Listed here are 8 point defects in crystals that contain gallium and their distance to the site's neighbours and change in volume per atom, each value calculated by GPAW with PBEsol.

```
crystal      crystal structure                                             defect  mean distance to neighbours (Å)  change in volume (%)
Ga5Sb2As3                  R3m                         Te-doped, cell of 30 atoms                           2.7390                 2.036
Ga4Ru3                    C2/m  16.7% Ag, −0.5% biaxial strain in the (100) plane                           2.6603                 3.718
GaAs               zinc blende                         Sb-doped, cell of 32 atoms                           2.5971                 1.421
Al3Ga2InAs6                 Cm                         Cd-doped, cell of 24 atoms                           2.5906                 1.228
Ga3SbAs2                  P3m1                          S-doped, cell of 24 atoms                           2.5147                 0.495
Al4GaSb2As3               Imm2                         Si-doped, cell of 30 atoms                           2.4844                 0.010
Ga2InAs3                  Imm2                         Si-doped, cell of 30 atoms                           2.4444                −0.276
Ga2SbAs                   P3m1                         Ge-doped, cell of 36 atoms                           2.4442                −1.323
```

The distance to the site's neighbours of Te-doped Ga5Sb2As3, 2.7390 Å, is the largest in the table. That of Ge-doped Ga2SbAs, 2.4442 Å, is the smallest. A larger change in volume per atom generally goes with a larger distance to the site's neighbours here, though not in every case. Ga4Ru3 with 16.7% Ag and Te-doped Ga5Sb2As3 go against this: Ga4Ru3 with 16.7% Ag has the larger change in volume per atom (3.718 % against 2.036 %) but the smaller distance to the site's neighbours (2.6603 Å against 2.7390 Å).